### Computed volume per atom and density for crystals of space group Imm2

The table gives the volume per atom and density of 8 crystals of space group Imm2, all of which I computed at the PBEsol level using GPAW 26.7.0.

| crystal | volume per atom (Å³) | density (g/cm³) |
|---|---|---|
| Ga3Sb2As | 26.640 | 5.481 |
| NiCuRu | 11.826 | 10.452 |
| ReMoTe2S2 | 21.216 | 7.846 |
| In3SbP2 | 28.046 | 5.212 |
| SiGe2Sn3 | 27.791 | 5.273 |
| HfIn2Cu2SnO8 | 12.746 | 7.277 |
| Mg2Zn3Te5 | 29.925 | 4.898 |
| In3As2P | 27.102 | 5.364 |

In general, the volume per atom is smaller where the density is higher, although the trend is not strict. Compare ReMoTe2S2 and HfIn2Cu2SnO8. The density of ReMoTe2S2 is higher (7.846 g/cm³ against 7.277 g/cm³), but its volume per atom is larger (21.216 Å³ against 12.746 Å³), contrary to the tendency. I find ReMoTe2S2 denser than HfIn2Cu2SnO8 despite its larger volume per atom. The reason is the mean atomic mass, 100.2 u for ReMoTe2S2 against 55.9 u for HfIn2Cu2SnO8, since density is that mass divided by the volume per atom. Of all entries, Mg2Zn3Te5 has the largest volume per atom (29.925 Å³) and NiCuRu the smallest (11.826 Å³).